The table lists minimum direct gap and ionisation energy for 9 films with (100) faces. All values were calculated with PBE in Quantum ESPRESSO.

| crystal | crystal structure | film | minimum direct gap (eV) | ionisation energy (eV) |
|---|---|---|---|---|
| Al2PN(100) | P-4m2 | 5.3 Å | 0.936 | 4.6 |
| K2S3(100) | Cmc2_1 | 11.0 Å | 1.361 | 4.7 |
| GaIn2N3(100) | Cmc2_1 | 10.4 Å | 0.503 | 5.2 |
| GaInAsP(100) | Pmn2_1 | 4.1 Å | 1.787 | 5.3 |
| Al3Ga2As3P2(100) | Imm2 | 8.0 Å | 1.227 | 5.3 |
| Ga3In2P5(100) | Imm2 | 6.0 Å | 0.938 | 5.4 |
| Ge4Se5S3(100) | C2 | 5.1 Å | 1.484 | 5.7 |
| CsPbBr3(100) | I4/mcm | 8.3 Å | 2.639 | 6.1 |
| CsLiTeO4(100) | I-4 | 15.1 Å | 2.651 | 6.7 |

Where the minimum direct gap is larger, the ionisation energy is mostly higher too. K2S3(100) does not follow this. Its minimum direct gap is larger than that of Ga3In2P5(100), 1.361 eV against 0.938 eV. Yet its ionisation energy is lower: 4.7 eV against 5.4 eV. The ionisation energy is highest for CsLiTeO4(100) (6.7 eV) and lowest for Al2PN(100) (4.6 eV).